With the unnamed code, the elastic constant C11, density of states near the Fermi level, lattice parameter a and elastic constant C13 were computed at the PBEsol level for 9 crystals of space group P6_3mc that contain germanium, which are collected in the following table.

| crystal | C11 (GPa) | DOS within 0.2 eV of the Fermi level (states/eV per atom) | a (Å) | C13 (GPa) |
|---|---|---|---|---|
| ScCdGe | 117.1 | 0.5 | 4.5555 | 56.0 |
| LaCdGe | 148.0 | 0.8 | 4.4956 | 50.4 |
| LiYGe | 145.6 | 0.2 | 4.3578 | 36.1 |
| LiScGe | 158.6 | 0.3 | 4.2361 | 39.5 |
| TaNiGe | 329.6 | 0.5 | 4.0763 | 119.8 |
| NbNiGe | 324.1 | 0.6 | 4.0729 | 122.2 |
| ZrNiGe | 283.3 | 0.3 | 4.0717 | 96.7 |
| HfNiGe | 293.1 | 0.2 | 4.0573 | 96.0 |
| GeSn2C | 105.5 | 0.2 | 3.8977 | 46.7 |

The elastic constant C11 and the elastic constant C13 largely increase together: the higher the elastic constant C13, the higher the elastic constant C11 in most cases. An exception to this tendency is ScCdGe: its elastic constant C13 is higher than that of LiScGe (56.0 GPa against 39.5 GPa), yet its elastic constant C11 is lower (117.1 GPa against 158.6 GPa). Of all entries, NbNiGe has the highest elastic constant C13, at 122.2 GPa, and LiYGe the lowest, at 36.1 GPa.